# Results for films that contain barium: mean nearest-neighbour distance, minimum direct gap and electron affinity

This table collects 18 films that contain barium. Their mean nearest-neighbour distance, minimum direct gap and electron affinity were calculated with the unnamed code at the HSE06 level.

\begin{tabular}{lrrrrr}
\hline
crystal & crystal structure & film & mean nearest-neighbour distance (Å) & minimum direct gap (eV) & electron affinity (eV) \\
\hline
BaNiF6(11-20) & R-3m & 11.0 Å & 1.89 & 3.866 & 6.589 \\
BaMoO4(001) & I4\_1/a & 9.5 Å & 1.92 & 5.628 & 2.378 \\
Ba2Cu2O3(100) & C2/m & 19.4 Å & 1.99 & 3.475 & 1.172 \\
BaMgF4(010) & Cmc2\_1 & 21.9 Å & 2.08 & 8.599 & 0.847 \\
Ba3MoO6(010) & C2/m & 6.0 Å & 2.10 & 3.568 & 1.502 \\
Ba2Sn3O8(110) & C2/m & 11.4 Å & 2.11 & 3.689 & 2.291 \\
Ba2ZnAsN(010) & P2\_1/m & 4.1 Å & 2.18 & 1.341 & 1.249 \\
Ba2ZrO4(100) & I4/mmm & 8.3 Å & 2.22 & 3.857 & 0.816 \\
Ba3Lu2O6(101) & I4/mmm & 4.2 Å & 2.23 & 3.726 & 1.262 \\
Ba3ZnN2O(110) & P4/mmm & 8.6 Å & 2.26 & 1.422 & 1.376 \\
BaTiS4(001) & C2/c & 5.6 Å & 2.30 & 2.608 & 3.117 \\
BaAgSeF(100) & P4/nmm & 6.5 Å & 2.58 & 1.812 & 2.203 \\
BaAgP(11-20) & P6\_3/mmc & 6.6 Å & 2.73 & 0.710 & 3.178 \\
Ba2HfSe4(100) & I4/mmm & 10.2 Å & 2.77 & 2.213 & 3.012 \\
BaMg2As2(11-20) & P-3m1 & 11.2 Å & 2.77 & 1.764 & 2.665 \\
Ba2MgAs2(100) & Cmc2\_1 & 4.5 Å & 2.80 & 1.501 & 1.293 \\
Ba4P2O(110) & Cmce & 16.2 Å & 2.81 & 1.546 & 1.304 \\
Ba2SrS3(001) & Immm & 13.2 Å & 3.03 & 3.030 & 1.304 \\
\hline
\end{tabular}

If you sort by electron affinity, BaNiF6(11-20) comes out on top with 6.589 eV, while Ba2ZrO4(100) sits at the bottom with 0.816 eV. If you compare minimum direct gap with electron affinity row by row, no consistent trend shows up. Similar minimum direct gap does not guarantee similar electron affinity: BaNiF6(11-20) has 3.866 eV and 6.589 eV, while Ba2ZrO4(100) has 3.857 eV and 0.816 eV. If you split the table, the 3 crystals that contain fluorine come to a mean electron affinity of 3.213 eV, compared with 1.861 eV for the rest.